### Point defects in crystals that contain caesium: maximum gap near the Fermi level, maximum atomic spin moment and defect formation energy

We look at the maximum gap near the Fermi level, maximum atomic spin moment and defect formation energy of 11 point defects in crystals that contain caesium. The numbers are calculated, not measured. The method is PBEsol, and the program is Quantum ESPRESSO.

| crystal | crystal structure | defect | max. gap near the Fermi level (eV) | max. spin moment of an atom (μB) | defect formation energy (eV) |
|---|---|---|---|---|---|
| Cs2SiF6 | Fm-3m | Cs vacancy, cell of 35 atoms | 7.4 | 0.044 | 7.1 |
| CsCaF3 | cubic perovskite | Ca vacancy, cell of 34 atoms | 7.1 | 0.229 | 13.7 |
| CsKF2 | P4/mmm | K vacancy, cell of 31 atoms | 5.4 | 0.077 | 4.8 |
| Cs2ClF | R-3m | Cs vacancy, −1.2% biaxial strain in the (0001) plane, cell of 27 atoms | 5.2 | 0.160 | 5.0 |
| CsBe2BO3F2 | R32 | Cs interstitial, cell of 37 atoms | 4.3 | 0.107 | 2.6 |
| CsCl | CsCl type | Cl vacancy, cell of 31 atoms | 4.2 | 0.018 | 4.5 |
| Cs2NaAsO4 | P2_1/m | Na vacancy, cell of 31 atoms | 3.9 | 0.112 | 4.2 |
| CsI | rock salt | I vacancy, cell of 31 atoms | 3.3 | 0.017 | 0.3 |
| CsBr | CsCl type | Br interstitial, cell of 33 atoms | 2.6 | 0.364 | 1.0 |
| CsMnCl3 | R3m | Cs vacancy (site 3 of 3), cell of 29 atoms | 1.4 | 4.198 | 3.9 |
| Cs2NiO2 | I4/mmm | Ni interstitial, cell of 26 atoms | 0.3 | 1.259 | 2.1 |

The maximum gap near the Fermi level is largest for the Cs vacancy in Cs2SiF6 (7.4 eV). It is smallest for the Ni interstitial in Cs2NiO2 (0.3 eV). Crystals with a higher defect formation energy mostly have a larger maximum gap near the Fermi level as well. This is a tendency, not a strict rule. Compare the Na vacancy in Cs2NaAsO4 with the Cs interstitial in CsBe2BO3F2. The defect formation energy of the Na vacancy in Cs2NaAsO4 is higher, 4.2 eV against 2.6 eV. But the maximum gap near the Fermi level of the Na vacancy in Cs2NaAsO4 is smaller, 3.9 eV against 4.3 eV. The defects are neutral. Their energies are for atoms exchanged with the pure elements.